The following values are calculated, not measured: formation energy and lattice parameter a for 10 crystals of space group I4/mmm that contain phosphorus, obtained with SevenNet-l3i5 in SevenNet 0.13.0. Note that the mean atomic mass column comes from the chemical formula, not from the calculations.

```
crystal      formation energy (eV/atom)  mean atomic mass (u)   a (Å)
Sr2Ti2P2OF2                      −2.404                 42.99  4.0535
Mg2ScPO2                         −2.124                 26.09  3.8872
Sr4P2O                           −1.550                 61.20  4.8336
Mg2InPO2                         −1.525                 37.73  3.9232
YRu2P2                           −1.054                 70.60  4.0588
YNi2P2                           −1.037                 53.65  3.8687
LaCo2P2                          −1.037                 63.74  3.7654
LaNi2P2                          −1.022                 63.65  4.0013
CaAg2P2                          −0.423                 63.55  4.1962
LiCu2P2                          −0.318                 39.20  3.8770
```

In this set of crystals, the formation energy and the lattice parameter a do not appear to be related in any clear way. Of the crystals listed, Sr4P2O has the largest lattice parameter a, at 4.8336 Å, while LaCo2P2 has the smallest, at 3.7654 Å.

As a caveat, the calculations do not demonstrate that all of these crystals can be produced. Some of them have so far been described only on paper.